**Films with (100) faces that contain phosphorus: surface energy, ionisation energy, electron affinity and mean nearest-neighbour distance**

Listed are 10 films with (100) faces that contain phosphorus with their surface energy, ionisation energy, electron affinity and mean nearest-neighbour distance, as calculated with PBEsol in the unnamed plane-wave code.

| crystal | crystal structure | film | surface energy (J/m²) | ionisation energy (eV) | electron affinity (eV) | mean nearest-neighbour distance (Å) |
|---|---|---|---|---|---|---|
| AlB2PN2(100) | Imm2 | 5.1 Å | 1.458 | 5.2 | 4.594 | 1.553 |
| RhP2(100) | P2_1/c | 15.8 Å | 1.276 | 5.3 | 5.162 | 2.232 |
| La5As4P(100) | Immm | 8.6 Å | 1.194 | 3.4 | 3.280 | 2.891 |
| Sr2ZnAsP(100) | Cmc2_1 | 8.4 Å | 0.919 | 3.2 | 2.571 | 2.597 |
| Cd2SiSnP4(100) | I-4 | 8.6 Å | 0.840 | 5.1 | 4.188 | 2.352 |
| Ga5AsP3N(100) | Imm2 | 7.5 Å | 0.776 | 4.9 | 4.510 | 2.221 |
| Al5As2P3(100) | Imm2 | 3.9 Å | 0.751 | 5.9 | 3.811 | 2.320 |
| In5Sb2P3(100) | I-4m2 | 6.5 Å | 0.575 | 4.7 | 4.634 | 2.605 |
| Ga3Bi2P(100) | Imm2 | 8.5 Å | 0.440 | 4.4 | 3.873 | 2.474 |
| In5Bi2P3(100) | I-4m2 | 4.4 Å | 0.386 | 4.4 | 3.728 | 2.570 |

Where the electron affinity is larger, the ionisation energy is mostly higher as well. In5Sb2P3(100) departs from this. Its electron affinity is larger than that of Al5As2P3(100) (4.634 eV against 3.811 eV), yet its ionisation energy is lower (4.7 eV against 5.9 eV). The largest electron affinity is found for RhP2(100) and the smallest electron affinity for Sr2ZnAsP(100), at 5.162 eV and 2.571 eV. Similar electron affinity does not mean similar ionisation energy: Al5As2P3(100) and Ga3Bi2P(100) have 3.811 eV and 3.873 eV, but 5.9 eV and 4.4 eV.